The table summarizes r2SCAN results from GPAW for the density of states near the Fermi level, lattice parameter a and density of 6 crystals of space group I-4m2 that contain carbon. Only the mean atomic mass is not computed here. It is fixed by the formula of each crystal.

```
crystal	DOS within 0.2 eV of the Fermi level (states/eV per atom)	a (Å)	mean atomic mass (u)	density (g/cm³)
Zr2Ge2SnC	0.38	4.019	76	5.38
Ge4SnC	0.16	3.845	70	5.66
Ge5C	0.06	3.751	63	5.49
Ti2Mo2CN	0.81	4.238	52	6.86
TaSi2C3	0.36	3.179	46	6.47
NbSi2C3	0.44	3.170	31	4.39
```

At one end of the range sits Ti2Mo2CN, with a lattice parameter a of 4.238 Å. At the other end is NbSi2C3, with 3.170 Å. The mean atomic mass and the lattice parameter a tend to rise together, with a higher mean atomic mass generally accompanied by a larger lattice parameter a. Still, there are departures from the trend, such as Ge4SnC and Ti2Mo2CN. Here Ge4SnC has the higher mean atomic mass, at 70 u against 52 u, while its lattice parameter a is smaller, at 3.845 Å against 4.238 Å.